The table below lists the mean nearest-neighbour distance and phonon-limited electron mobility at 300 K of 6 crystals that contain boron, calculated with r2SCAN+D3(BJ) in VASP. For the mobility, the bands were fitted to HSE06 in VASP, and the electron–phonon couplings come from a GGA in Quantum ESPRESSO.

| crystal | mean nearest-neighbour distance (Å) | electron mobility at 300 K (cm²/(V s)) |
|---|---|---|
| GaBAsN (P-6m2) | 1.891 | 1548 |
| BSe (R-3m) | 1.885 | 467 |
| InBAsN (Amm2) | 1.725 | 243 |
| BS (R-3m) | 1.820 | 157 |
| AlBAsN (Amm2) | 1.664 | 148 |
| GaBAsN (Amm2) | 1.674 | 78 |

There was a general trend in the table for the mean nearest-neighbour distance to be larger when the phonon-limited electron mobility at 300 K was higher. Comparing InBAsN with BS gave an exception. InBAsN had a higher phonon-limited electron mobility at 300 K, 243 cm²/(V s) against 157 cm²/(V s), and still a mean nearest-neighbour distance that was smaller, 1.725 Å against 1.820 Å. In the series AlBAsN 148 cm²/(V s), GaBAsN (Amm2) 78 cm²/(V s), InBAsN 243 cm²/(V s), where one element moved down its group, the phonon-limited electron mobility at 300 K did not change in one direction throughout.